### Young's modulus and bulk modulus of crystals of four elements

This table covers 9 crystals of four elements. The columns give Young's modulus and bulk modulus, calculated with PET-OMat-S using UPET 0.3.1.

\begin{tabular}{lrrr}
\hline
crystal & structure & Young's modulus (GPa) & bulk modulus (GPa) \\
\hline
LaTaP2Cl2 & R-3m & 29.4 & 62.71 \\
Pb4Te2SeS & P2/m & 55.5 & 43.02 \\
In4SbPN2 & Cm & 61.9 & 61.43 \\
CdSnAsP & Cc & 66.8 & 48.46 \\
Y2Ga9InN12 & P1 & 176.2 & 142.58 \\
V3Ga2Ni3N2 & P-4m2 & 197.2 & 189.16 \\
HfIrRu2O8 & C2/m & 238.0 & 231.10 \\
WMoSiC & Pmm2 & 258.9 & 241.62 \\
NbWMoC3 & P-6m2 & 504.5 & 328.44 \\
\hline
\end{tabular}

For the Young's modulus, LaTaP2Cl2 marks the low end of the table and NbWMoC3 the high end. Where the Young's modulus is higher, the bulk modulus is usually higher too. CdSnAsP and LaTaP2Cl2 go against the tendency. The Young's modulus is higher for CdSnAsP, at 66.8 GPa against 29.4 GPa. Its bulk modulus is still lower, at 48.46 GPa against 62.71 GPa. Averaged over the 3 crystals that contain phosphorus, the Young's modulus is 52.7 GPa. The remaining crystals give 238.4 GPa.